## Minimum direct gaps across crystals that contain scandium

For 7 crystals that contain scandium I calculated the minimum direct gaps with optB88-vdW, using VASP. The results are in the table below. I used structures that had already been relaxed with PBEsol. The mean atomic mass column comes from the chemical formula alone.

```
crystal,mean atomic mass (u),minimum direct gap (eV)
BaScIO2 (Cmcm),68.2,2.945
Sc2BiBrO4 (P4/mmm),55.3,2.438
ScSb5O12 (R-3m),47.0,3.080
ScInN2 (I4_1/amd),46.9,1.813
ScInN2 (P3m1),46.9,1.510
ScInO3 (P6_3/mmc),41.6,2.428
Sc2InN3 (Immm),41.1,1.669
```

Sorting by minimum direct gap puts the crystals roughly, but not exactly, in order of rising mean atomic mass. ScInO3 does not fit the trend. Compared with ScInN2 (P3m1), its minimum direct gap is larger (2.428 eV against 1.510 eV), while its mean atomic mass is lower (41.6 u against 46.9 u). Of all entries, ScSb5O12 has the largest minimum direct gap, at 3.080 eV, and ScInN2 (P3m1) has the smallest, at 1.510 eV. Averaged over the 4 crystals that contain oxygen, the minimum direct gap is 2.723 eV, against 1.664 eV for the rest. Sc2BiBrO4 and ScInO3 are close in minimum direct gap, at 2.438 eV and 2.428 eV, yet their mean atomic masses are 55.3 u and 41.6 u.